Crystals that contain aluminium and their elastic constant C44 and Debye temperature

Each row is one of 9 crystals that contain aluminium. The columns give the elastic constant C44 and Debye temperature. These were calculated in UPET with PET-OMAD-S.

```
crystal     structure  C44 (GPa)  elastic Debye temperature (K)
GaAl3N4         P-4m2     157.95                            789
AlGa2N3         I-4m2     145.27                            663
AlGa3In2N6       P3m1      63.95                            508
Al4AsP3           R3m      35.84                            467
AlGaRu2       Heusler     117.35                            444
Al5InAsP5          R3      32.17                            418
TiAl2W5         P-4m2      91.69                            374
AlAs        NiAs type      18.78                            312
AlAgS2           P3m1      14.83                            303
```

The Debye temperature and the elastic constant C44 tend to rise together. A higher Debye temperature mostly goes with a higher elastic constant C44. One exception is AlGa3In2N6. It has a higher Debye temperature than AlGaRu2 (508 K against 444 K), but a lower elastic constant C44 (63.95 GPa against 117.35 GPa).